The density of states near the Fermi level and maximum atomic spin moment listed here for 16 point defects in crystals that contain titanium are calculated values. We obtained them with PBEsol in GPAW.

```
crystal     crystal structure                               defect  DOS within 0.4 eV of the Fermi level (states/eV per atom)  max. spin moment of an atom (μB)
TiTa2NbCo8               P3m1                             12.5% Al                                                        1.3                               0.6
Sr2TiRuO6                I4/m                              8.33% F                                                        0.3                               1.2
TiCrB4                 P6/mmm                              6.25% C                                                        0.5                               1.3
Ti                        fcc           Mn-doped, cell of 27 atoms                                                        1.6                               2.6
TiCo2Sn               Heusler  Sn-on-Co antisite, cell of 32 atoms                                                        0.6                               1.0
Ti2CrN3                 P-3m1           Nb-doped, cell of 24 atoms                                                        0.5                               2.0
MgTiCo6C2              P4/mmm          C vacancy, cell of 39 atoms                                                        0.7                               0.5
TiTaCoRu                 P4mm                               25% Ni                                                        0.9                               1.0
TiAlCo4                 F-43m         Al vacancy, cell of 23 atoms                                                        1.3                               0.7
TiFe2                P6_3/mmc                               25% Mn                                                        1.2                               3.0
TiAu4                    I4/m                                25% V                                                        0.6                               1.9
Ti3Fe5                  Im-3m                             16.7% Co                                                        0.7                               2.4
TiHClO                   Pmm2                               25% Te                                                        0.5                               0.8
TiFe                CsCl type                               25% Co                                                        0.6                               0.6
NaTiBrN                   R3m                                25% S                                                        0.5                               0.4
TiMo                CsCl type            V-doped, cell of 32 atoms                                                        1.5                               0.6
```

In this table the maximum atomic spin moment and the density of states near the Fermi level show no clear relation. Of the crystals listed, TiFe2 with 25% Mn has the largest maximum atomic spin moment (3.0 μB) and NaTiBrN with 25% S the smallest (0.4 μB).